# Screening of crystals of space group P-3m1 that contain chlorine: lattice parameter a and formation energy

For each of 6 crystals of space group P-3m1 that contain chlorine, the lattice parameter a and formation energy given in the table were obtained from SevenNet-0 calculations carried out with SevenNet 0.13.0.

```
crystal   a (Å)  formation energy (eV/atom)
Sc3C2Cl   3.376                       −1.12
Ca2NCl    3.637                       −1.58
Ag3Br2Cl  4.101                       −0.44
Na3I2Cl   4.404                       −1.53
Ca2PbCl6  4.845                       −2.04
Cs5RbCl6  4.873                       −2.03
```

Crystals with a larger lattice parameter a tend to have a lower formation energy, although the trend is not without exceptions. An exception is Ag3Br2Cl. Its lattice parameter a (4.101 Å) is larger than that of Sc3C2Cl (3.376 Å), yet its formation energy, −0.44 eV/atom, is higher than the −1.12 eV/atom of Sc3C2Cl. Among the crystals in the table, Cs5RbCl6 has the largest lattice parameter a, at 4.873 Å, and Sc3C2Cl has the smallest lattice parameter a, at 3.376 Å.